### Table of substitution energy and change in volume per atom for gold-doped crystals that contain nitrogen

Here we look at 7 gold-doped crystals that contain nitrogen. Their substitution energy and change in volume per atom were calculated in the unnamed plane-wave code with PBEsol, and the table below shows the results.

\begin{tabular}{lrrrr}
\hline
crystal & crystal structure & defect & substitution energy (eV) & change in volume (\%) \\
\hline
ZnGeN2 & Pna2\_1 & Au-doped, cell of 32 atoms & 4.13 & 1.9 \\
MoN & P6\_3/mmc & Au-doped, cell of 32 atoms & 5.63 & 1.9 \\
MgCN2 & P6\_3/mmc & Au-doped, cell of 72 atoms & 5.94 & 1.0 \\
HfN & rock salt & Au-doped, cell of 54 atoms & 6.37 & 0.9 \\
Ge3N4 & P6\_3/m & Au-doped, cell of 42 atoms & 6.59 & 0.1 \\
Si3N4 & P31c & Au-doped, cell of 28 atoms & 9.54 & 2.9 \\
Si2N2O & Cmc2\_1 & Au-doped, cell of 40 atoms & 9.97 & 1.3 \\
\hline
\end{tabular}

Of all the crystals here, Au-doped Si2N2O has the highest substitution energy (9.97 eV), while Au-doped ZnGeN2 has the lowest (4.13 eV). For this set of crystals, the substitution energy neither rises nor falls in any recognisable way with the change in volume per atom.